**Change in volume per atom and distance to the site's neighbours for point defects in crystals that contain oxygen**

Below are 9 point defects in crystals that contain oxygen with their change in volume per atom and distance to the site's neighbours. All values come from SevenNet-0 calculations run in SevenNet 0.13.0.

| crystal | crystal structure | defect | change in volume (%) | mean distance to neighbours (Å) |
|---|---|---|---|---|
| MgAl2O4 | Cmcm | As-doped, cell of 70 atoms | 5.518 | 2.35 |
| LaCuO2 | R-3m | Se-doped, cell of 32 atoms | 3.954 | 2.17 |
| ZnO | wurtzite | P-doped, cell of 36 atoms | 3.112 | 2.28 |
| YScSi2O7 | C2 | 4.76% N | 0.819 | 1.70 |
| InO | I4/mmm | 5.56% Pb | 0.722 | 2.34 |
| Zr3Hf2O10 | I4/mmm | 5% N | 0.683 | 2.19 |
| OsO3 | ReO3 type | N-doped, cell of 32 atoms | 0.246 | 1.85 |
| Ta2O5 | Cmmm | F-doped, +1.5% biaxial strain in the (001) plane, cell of 28 atoms | -0.353 | 2.15 |
| SiO2 | C2/c | B-doped, cell of 24 atoms | -3.930 | 1.47 |

There is a general tendency for the distance to the site's neighbours to be larger in crystals where the change in volume per atom is larger. The tendency does not hold for Se-doped LaCuO2 and InO with 5.56% Pb. With a change in volume per atom of 3.954 % against 0.722 %, Se-doped LaCuO2 still has a distance to the site's neighbours of 2.17 Å, which is smaller than the 2.34 Å of InO with 5.56% Pb. YScSi2O7 with 4.76% N and Zr3Hf2O10 with 5% N also go against the trend: YScSi2O7 with 4.76% N has the larger change in volume per atom (0.819 % against 0.683 %), yet its distance to the site's neighbours is smaller than that of Zr3Hf2O10 with 5% N (1.70 Å against 2.19 Å). Of all entries, As-doped MgAl2O4 reaches the largest distance to the site's neighbours with 2.35 Å, while B-doped SiO2 stays at 1.47 Å, the smallest value listed.